Calculations with MACE-MPA-0 in MACE were carried out for 9 crystals of four elements, and the resulting density and longitudinal speed of sound are collected in the table. Unlike the other columns, the mean atomic mass is taken from the formula rather than from the calculations.

<table>
<tr><th>crystal</th><th>structure</th><th>density (g/cm³)</th><th>mean atomic mass (u)</th><th>longitudinal speed of sound (km/s)</th></tr>
<tr><td>AlGaAg2Se4</td><td>I-4</td><td>5.095</td><td>79</td><td>3.696</td></tr>
<tr><td>ZrSiSnC</td><td>Pmn2_1</td><td>6.179</td><td>63</td><td>4.763</td></tr>
<tr><td>Al2Ga4As5P</td><td>P1</td><td>4.407</td><td>62</td><td>5.272</td></tr>
<tr><td>TiWSiC</td><td>R3m</td><td>8.768</td><td>68</td><td>5.738</td></tr>
<tr><td>BaSrRu2O6</td><td>Amm2</td><td>6.585</td><td>52</td><td>5.903</td></tr>
<tr><td>ZrHf3PC3</td><td>Pmmm</td><td>10.319</td><td>87</td><td>6.102</td></tr>
<tr><td>Mg3ZnSn2O8</td><td>R-3m</td><td>5.105</td><td>36</td><td>6.778</td></tr>
<tr><td>LiGaSiO4</td><td>C2/m</td><td>4.077</td><td>24</td><td>7.280</td></tr>
<tr><td>Mg3AlGaO6</td><td>R3m</td><td>3.558</td><td>24</td><td>7.574</td></tr>
</table>

The highest longitudinal speed of sound in the table is found for Mg3AlGaO6 (7.574 km/s), and the lowest longitudinal speed of sound for AlGaAg2Se4 (3.696 km/s). Where a crystal has a higher mean atomic mass than another, its longitudinal speed of sound is in most cases lower. An exception is found for ZrHf3PC3 and ZrSiSnC: ZrHf3PC3 has the higher mean atomic mass of the two (87 u against 63 u), yet its longitudinal speed of sound is higher (6.102 km/s against 4.763 km/s). When only the 4 crystals that contain oxygen are considered, the mean longitudinal speed of sound is 6.884 km/s. The rest average 5.114 km/s. Not all of these crystals are necessarily accessible in practice. Such calculations cannot show this, and some of the structures are hypothetical.